## Calculated minimum direct gaps for crystals that contain phosphorus

The table holds calculated minimum direct gaps. It covers 17 crystals that contain phosphorus. The calculations used GLLB-SC in GPAW. The geometries come from an earlier relaxation with PBE. The mean atomic mass is taken directly from the formula.

```
crystal      structure  mean atomic mass (u)  minimum direct gap (eV)
AlB2SbP2          P3m1                  38.7                     0.81
CaGa2P2       P6_3/mmc                  48.3                     1.21
K4BeP2            R-3m                  32.5                     3.53
GaInAsP            R3m                  72.6                     0.61
AlBP2            P-4m2                  24.9                     1.43
Li2MgPbP2O8        P-3                  31.1                     8.10
GaAlP2             R3m                  39.7                     2.88
In3AsP2           P3m1                  80.2                     0.55
Ga4SbAsP2         Pmm2                  67.2                     0.62
Mg3AsP            Cmme                  35.8                     1.69
Ga7InAs7P           Cm                  72.4                     0.43
CuP2            P2_1/c                  41.8                     1.55
GaInAsP             Cm                  72.6                     0.71
Ga8As3P5            Pm                  58.6                     1.57
Al4SbAsP2         Pmm2                  45.8                     1.41
ZnP2            P2_1/c                  42.4                     1.39
GePSe3          P2_1/c                  68.1                     2.62
```

Li2MgPbP2O8 has the largest minimum direct gap in the table, 8.10 eV. Ga7InAs7P has the smallest minimum direct gap, 0.43 eV. The minimum direct gap and the mean atomic mass tend to move in opposite directions. A larger minimum direct gap usually comes with a lower mean atomic mass. Compare GePSe3 and AlB2SbP2. The minimum direct gap of GePSe3 is larger: 2.62 eV against 0.81 eV. But its mean atomic mass is higher: 68.1 u against 38.7 u.